## Table of outward shift of the neighbours and maximum shift of a host atom for point defects in crystals that contain aluminium

I calculated the outward shift of the neighbours and maximum shift of a host atom of 13 point defects in crystals that contain aluminium with MACE-MPA-0, using MACE, and put the results in the table below.

| crystal | crystal structure | defect | mean outward shift of neighbours (Å) | max. shift of a host atom (Å) |
|---|---|---|---|---|
| AlIn5Sb6 | Pmm2 | Sb vacancy (site 2 of 4), cell of 23 atoms | -0.426 | 0.8 |
| Ga3AlAs4 | P3m1 | As vacancy (site 1 of 4), cell of 31 atoms | -0.328 | 0.7 |
| Al2GaB2As5 | Imm2 | As vacancy (next to 2 B and 2 Ga), cell of 49 atoms | -0.094 | 0.6 |
| AlIn2As2P | P3m1 | As vacancy (next to 1 Al and 3 In), cell of 23 atoms | -0.433 | 0.5 |
| Al6GaSb2As5 | R3m | Al vacancy (site 2 of 6), cell of 41 atoms | -0.349 | 0.4 |
| Al6P5N | P31m | N-on-P antisite (site 1 of 2), cell of 36 atoms | -0.314 | 0.4 |
| AlGa4InSb6 | P3m1 | Ga vacancy (site 1 of 4), cell of 35 atoms | -0.248 | 0.3 |
| ScAlGa2O6 | R3 | Al-on-Sc antisite, cell of 40 atoms | -0.127 | 0.2 |
| AlW3Mo2N6 | Cm | Mo vacancy (site 2 of 2), cell of 35 atoms | -0.003 | 0.1 |
| Al3CoRu2 | Cmmm | Al vacancy (14-fold site), cell of 23 atoms | -0.026 | 0.1 |
| Al2AsP | P-4m2 | As-on-P antisite, cell of 32 atoms | 0.070 | 0.1 |
| LiAlO2 | R-3m | Li vacancy, cell of 27 atoms | 0.046 | 0.1 |
| GaAlN2 | P3m1 | Al-on-Ga antisite (site 1 of 2), cell of 32 atoms | -0.046 | 0.1 |

I get the largest outward shift of the neighbours for the As-on-P antisite in Al2AsP, 0.070 Å, and the smallest outward shift of the neighbours for the As vacancy in AlIn2As2P, -0.433 Å. Crystals with a larger outward shift of the neighbours mostly have a smaller maximum shift of a host atom, though not in every case. I'd point to the As vacancy in Al2GaB2As5 and the Al vacancy in Al6GaSb2As5 as one exception. The outward shift of the neighbours is -0.094 Å for the As vacancy in Al2GaB2As5 and -0.349 Å for the Al vacancy in Al6GaSb2As5, while the maximum shift of a host atom is 0.6 Å for the As vacancy in Al2GaB2As5 and 0.4 Å for the Al vacancy in Al6GaSb2As5, so the maximum shift of a host atom of the As vacancy in Al2GaB2As5 is larger despite its larger outward shift of the neighbours. I also see this with the As vacancy in Ga3AlAs4 compared to the As vacancy in AlIn2As2P. The outward shift of the neighbours of the As vacancy in Ga3AlAs4 is larger, -0.328 Å against -0.433 Å, while its maximum shift of a host atom is larger, 0.7 Å against 0.5 Å. Averaged over the 3 crystals that contain indium, the outward shift of the neighbours is -0.369 Å. For the rest it is -0.117 Å. The Sb vacancy in AlIn5Sb6 and the As vacancy in AlIn2As2P have nearly the same outward shift of the neighbours (-0.426 Å and -0.433 Å), but their maximum shift of a host atom differs clearly: 0.8 Å against 0.5 Å.